Results for films with (010) faces: surface energy and mean nearest-neighbour distance

The table lists the surface energy and mean nearest-neighbour distance of 13 films with (010) faces. I calculated all values with PBEsol in the unnamed plane-wave code.

```
crystal         crystal structure    film  surface energy (J/m²)  mean nearest-neighbour distance (Å)
WMo(010)                     Cmmm   6.7 Å                  3.440                               2.6622
Fe6Co5Ni(010)                Cmmm  17.8 Å                  2.631                               2.3982
TiSi(010)                    Pnma   7.2 Å                  2.188                               2.4354
Si2CN4(010)                P2_1/m   4.1 Å                  2.132                               1.5140
AlWO4(010)                 P2_1/c   9.0 Å                  1.149                               1.8457
CaGaPt(010)                  Pnma   6.6 Å                  1.112                               2.6379
NiAsP(010)                 Pca2_1   5.6 Å                  0.917                               2.1895
SrCaZn4P4(010)               C2/m   4.0 Å                  0.771                               2.4446
CaZrS3(010)                  Pnma   7.4 Å                  0.702                               2.5176
LaTaO4(010)                  P2/c   5.7 Å                  0.603                               1.9618
ZnSnAsP(010)                   Cc   4.1 Å                  0.600                               2.3825
Cu2GeS3(010)                 Imm2   5.5 Å                  0.425                               2.1991
K4HfCS6(010)                 Imm2  11.3 Å                  0.219                               2.3674
```

The surface energy is highest for WMo(010) (3.440 J/m²) and lowest for K4HfCS6(010) (0.219 J/m²). Across the table, the mean nearest-neighbour distance and the surface energy vary without a clear pattern between them. Averaged over the 3 crystals that contain sulfur, the surface energy is 0.449 J/m². For the rest it is 1.554 J/m². WMo(010) and CaGaPt(010) have nearly the same mean nearest-neighbour distance (2.6622 Å and 2.6379 Å) but clearly different values of the surface energy (3.440 J/m² and 1.112 J/m²).